Take 9 crystals that contain oxygen. Their minimum direct gaps, as listed below, were obtained from AM05+U calculations in VASP. The structures were relaxed beforehand. That was done with PBE. The mean atomic mass needs no calculation of this kind. You can read it off the formula.

| crystal | structure | mean atomic mass (u) | minimum direct gap (eV) |
|---|---|---|---|
| MnIn2O4 | spinel | 49.80 | 1.087 |
| Si2N2O | Cmc2_1 | 20.04 | 4.921 |
| Ba2TiSnO6 | P4/mmm | 53.72 | 2.016 |
| Ti2N2O | Cmc2_1 | 27.95 | 2.355 |
| Sr3Zr2O7 | I4/mmm | 46.44 | 3.336 |
| Ba2ZrTiO6 | P4/mmm | 50.97 | 2.297 |
| Ba2HfPbO6 | P4/mmm | 75.63 | 0.553 |
| MgZn5O6 | R3 | 37.27 | 1.682 |
| Li2ZrMoO6 | R3 | 29.70 | 2.950 |

- Si2N2O has the largest minimum direct gap here, 4.921 eV. Ba2HfPbO6 has the smallest, 0.553 eV.
- Put the mean atomic mass next to the minimum direct gap. Where the mean atomic mass is higher, the minimum direct gap is mostly smaller.
- Ba2TiSnO6 and MnIn2O4 break the pattern. The mean atomic mass of Ba2TiSnO6 is higher: 53.72 u against 49.80 u. But its minimum direct gap is larger: 2.016 eV against 1.087 eV.
- Take the 3 crystals that contain barium as one group. Their minimum direct gap averages 1.622 eV. Everything else averages 2.722 eV.